## Defect formation energy, maximum shift of a host atom and outward shift of the neighbours of point defects in crystals that contain arsenic: calculated values

Listed below are 17 point defects in crystals that contain arsenic together with their defect formation energy, maximum shift of a host atom and outward shift of the neighbours. These quantities were computed with PET-OMAD-S, and the calculations were run in UPET.

| crystal | crystal structure | defect | defect formation energy (eV) | max. shift of a host atom (Å) | mean outward shift of neighbours (Å) |
|---|---|---|---|---|---|
| NbAsP | C2/m | P-on-As antisite, cell of 36 atoms | -0.27 | 0.06 | -0.012 |
| NbSiAs | P4/nmm | Nb vacancy, cell of 23 atoms | 3.72 | 0.07 | -0.036 |
| RbCd4As3 | R-3m | Cd-on-As antisite (8-fold site), cell of 32 atoms | 0.92 | 0.07 | -0.001 |
| Al3GaAs2P2 | Cm | P-on-As antisite (next to 2 Al and 2 Ga), cell of 32 atoms | -0.21 | 0.07 | -0.067 |
| Ga6As3P2N | Cm | P-on-As antisite (site 1 of 3), cell of 36 atoms | -0.26 | 0.07 | -0.067 |
| Ga2In2AsP3 | R3m | P-on-As antisite, cell of 32 atoms | -0.19 | 0.08 | -0.061 |
| Na2Re2AsP | P4mm | Na vacancy (next to 1 As, 4 Na, 4 P and 4 Re), +3% biaxial strain in the (001) plane, cell of 23 atoms | 1.01 | 0.09 | -0.033 |
| TiAs | P6_3/mmc | As vacancy (site 2 of 2), cell of 31 atoms | 3.46 | 0.09 | 0.084 |
| Al2AsP | P-4m2 | As-on-Al antisite, cell of 32 atoms | 2.23 | 0.10 | 0.091 |
| In4BSb3As2 | R3m | In-on-As antisite (site 2 of 2), cell of 30 atoms | 1.87 | 0.10 | 0.093 |
| KZn4As3 | P4/mmm | K vacancy, cell of 31 atoms | 1.96 | 0.16 | -0.003 |
| Al6GaAs6P | Imm2 | Al vacancy (site 3 of 6), cell of 27 atoms | 3.69 | 0.22 | -0.202 |
| Ga3AlAs4 | P-4m2 | Ga vacancy (site 1 of 2), +1% biaxial strain in the (001) plane, cell of 31 atoms | 3.23 | 0.25 | -0.219 |
| In2AsN | R3m | As vacancy, cell of 27 atoms | -0.28 | 0.47 | -0.201 |
| Ga2AsP | Pm | P vacancy (site 2 of 3), cell of 23 atoms | 2.98 | 0.53 | -0.116 |
| GaAs | Pa-3 | As vacancy, cell of 31 atoms | 2.05 | 0.98 | -0.308 |
| AlGa2BAs4 | P3m1 | As vacancy (next to 3 B and 1 Ga), cell of 31 atoms | 1.44 | 1.14 | 0.742 |

The values of the outward shift of the neighbours span the interval between -0.308 Å, found for the As vacancy in GaAs, and 0.742 Å, found for the As vacancy in AlGa2BAs4. In the present set, the outward shift of the neighbours offers no clear indication of the maximum shift of a host atom. Energies are given for neutral defects, with the pure elements serving as the reference for atoms added or removed.